Mean nearest-neighbour distance and surface energy across films that contain copper, calculated values

The mean nearest-neighbour distance and surface energy of 17 films that contain copper are tabulated below. I obtained them from calculations with PET-OMat-S, carried out in UPET 0.3.1.

| crystal | crystal structure | film | mean nearest-neighbour distance (Å) | surface energy (J/m²) |
|---|---|---|---|---|
| CuSe2(001) | Pa-3 | 9.1 Å | 2.431 | 0.141 |
| InCuSe2(110) | I-42d | 4.1 Å | 2.463 | 0.278 |
| Cu2GeSe3(100) | Imm2 | 10.1 Å | 2.389 | 0.281 |
| GaCuS2(110) | I-42d | 9.4 Å | 2.263 | 0.409 |
| CuAu2(0001) | P-3m1 | 13.3 Å | 2.673 | 0.621 |
| YCu(110) | CsCl type | 14.5 Å | 2.855 | 0.886 |
| La2CuO4(100) | I4/mmm | 5.9 Å | 2.152 | 0.962 |
| TiCu2Au(110) | P4/mmm | 4.5 Å | 2.558 | 1.264 |
| TiCu2Mo(010) | Pmn2_1 | 9.6 Å | 2.505 | 1.284 |
| Al2CuRh(110) | P4/mmm | 6.3 Å | 2.560 | 1.319 |
| Al6Ni2CuPt(11-20) | P3m1 | 4.1 Å | 2.459 | 1.393 |
| NiCu2Ag(100) | I-4m2 | 5.5 Å | 2.569 | 1.463 |
| Al5Ni2Cu3(010) | Cm | 4.0 Å | 2.420 | 1.464 |
| ZnCu6(100) | C2/m | 5.1 Å | 2.505 | 1.640 |
| CoCu4(100) | C2/m | 7.3 Å | 2.491 | 1.793 |
| Co2Cu4Ag(100) | C2/m | 5.3 Å | 2.456 | 1.819 |
| CoNiCu(100) | Imm2 | 6.1 Å | 2.398 | 2.195 |

YCu(110) has the largest mean nearest-neighbour distance in the table, at 2.855 Å, and La2CuO4(100) the smallest mean nearest-neighbour distance, at 2.152 Å. Mean nearest-neighbour distance and surface energy do not appear to be related in any obvious way here.